## Table of effective electron mass, effective hole mass and minimum direct gap for crystals of three elements

Using LDA in CP2K 2026.2, we calculate the effective electron mass, effective hole mass and minimum direct gap for each of 9 crystals of three elements. The table shows the values. These calculations start from structures that we relax beforehand with PBEsol.

| crystal | electron mass (mₑ) | hole mass (mₑ) | minimum direct gap (eV) |
|---|---|---|---|
| Ti3N2O3 (Cmc2_1) | 1.221 | 1.4 | 1.760 |
| Si3CO8 (R3m) | 0.697 | 1.4 | 5.175 |
| LaAlO3 (Imma) | 0.510 | 1.6 | 3.659 |
| Sc2AlN3 (Cmc2_1) | 0.476 | 0.4 | 0.685 |
| Mg4Zn3O7 (R-3m) | 0.285 | 1.2 | 2.652 |
| Sc3InN4 (I4/mmm) | 0.271 | 0.5 | 0.575 |
| GaInO3 (R3c) | 0.180 | 1.5 | 1.716 |
| AlIn2P3 (Cm) | 0.105 | 0.2 | 1.159 |
| Al2InAs3 (C222) | 0.072 | 0.2 | 0.974 |

Crystals with a larger effective hole mass mostly have a larger minimum direct gap as well. Sc3InN4 and AlIn2P3 go against this tendency: Sc3InN4 has the larger effective hole mass (0.5 mₑ against 0.2 mₑ), yet its minimum direct gap is smaller, 0.575 eV against 1.159 eV. The 5 crystals that contain oxygen have a mean minimum direct gap of 2.992 eV, the others one of 0.848 eV. The minimum direct gap ranges from 0.575 eV for Sc3InN4 to 5.175 eV for Si3CO8.